## Table of distance to the site's neighbours and change in volume per atom for molybdenum-doped crystals that contain phosphorus

Each row is one of 7 molybdenum-doped crystals that contain phosphorus. The columns give the distance to the site's neighbours and change in volume per atom. These are calculated values, obtained with r2SCAN in the unnamed code.

\begin{tabular}{lrrrr}
\hline
crystal & crystal structure & defect & mean distance to neighbours (Å) & change in volume (\%) \\
\hline
Cu3PSe4 & I-42m & Mo-doped, cell of 40 atoms & 2.396 & 0.825 \\
GaP & zinc blende & Mo-doped, cell of 32 atoms & 2.351 & 0.328 \\
AlP & zinc blende & Mo-doped, cell of 54 atoms & 2.407 & 0.203 \\
TaP & I4\_1md & Mo-doped, cell of 36 atoms & 2.504 & -0.542 \\
ZnSnP2 & I-42d & Mo-doped, cell of 40 atoms & 2.376 & -0.916 \\
CdSiP2 & I-42d & Mo-doped, cell of 40 atoms & 2.365 & -0.930 \\
InP & zinc blende & Mo-doped, cell of 32 atoms & 2.369 & -1.195 \\
\hline
\end{tabular}

Knowing the change in volume per atom of a crystal here does not help predict its distance to the site's neighbours. Mo-doped TaP has the largest distance to the site's neighbours in the table, 2.504 Å. Mo-doped GaP has the smallest distance to the site's neighbours, 2.351 Å.